Listed below are 9 films that contain silver with their density of states near the Fermi level and work function, as obtained from PBEsol calculations in CP2K. The geometries are those obtained from an earlier relaxation with r2SCAN.

```
crystal,crystal structure,film,DOS within 0.2 eV of the Fermi level (states/eV per atom),work function (eV)
Zr4AgAu(101),P4/mmm,12.5 Å,0.85,3.403
BaMgAgGe2(100),I-4m2,9.0 Å,0.43,3.462
AgPtBi2(10-10),P-3m1,11.5 Å,0.42,4.140
Ti4Al5Ag(110),P4/mmm,8.0 Å,0.89,4.337
Ag3Pd(11-20),P-6m2,5.6 Å,0.45,4.387
Cu2Ag(11-20),P-3m1,4.0 Å,0.40,4.544
Ag2Pt3(001),C2/m,13.5 Å,0.90,4.584
Ag2Pd3Sn(010),C2/m,4.2 Å,0.53,4.747
AgAu2(0001),CdI2 type,21.1 Å,0.29,5.260
```

Within this set of crystals, the density of states near the Fermi level cannot be inferred from the work function, since no clear connection between the two is present. At the upper end of the range of work function lies AgAu2(0001) with 5.260 eV. At the lower end lies Zr4AgAu(101) with 3.403 eV.